For 6 crystals with the rock-salt structure that contain nitrogen, the elastic constant C12, longitudinal speed of sound, lattice parameter a and Poisson's ratio were computed at the LAK level with VASP. The table gives the results.

| crystal | C12 (GPa) | longitudinal speed of sound (km/s) | a (Å) | Poisson's ratio |
|---|---|---|---|---|
| TaN | 144 | 5.65 | 4.438 | 0.357 |
| GaN | 137 | 6.83 | 4.251 | 0.242 |
| TiN | 124 | 10.01 | 4.274 | 0.223 |
| HfN | 118 | 6.02 | 4.548 | 0.255 |
| ScN | 117 | 10.30 | 4.530 | 0.191 |
| ZrN | 113 | 8.02 | 4.628 | 0.247 |

- The longitudinal speed of sound is highest for ScN at 10.30 km/s and lowest for TaN at 5.65 km/s.
- Crystals with a higher Poisson's ratio mostly have a lower longitudinal speed of sound.
- ZrN and GaN go against this tendency. ZrN has the higher Poisson's ratio (0.247 against 0.242), yet its longitudinal speed of sound, 8.02 km/s, is higher than that of GaN, 6.83 km/s.
- Along TiN 10.01 km/s, ZrN 8.02 km/s, HfN 6.02 km/s, where a single element moves down its group, the longitudinal speed of sound falls steadily.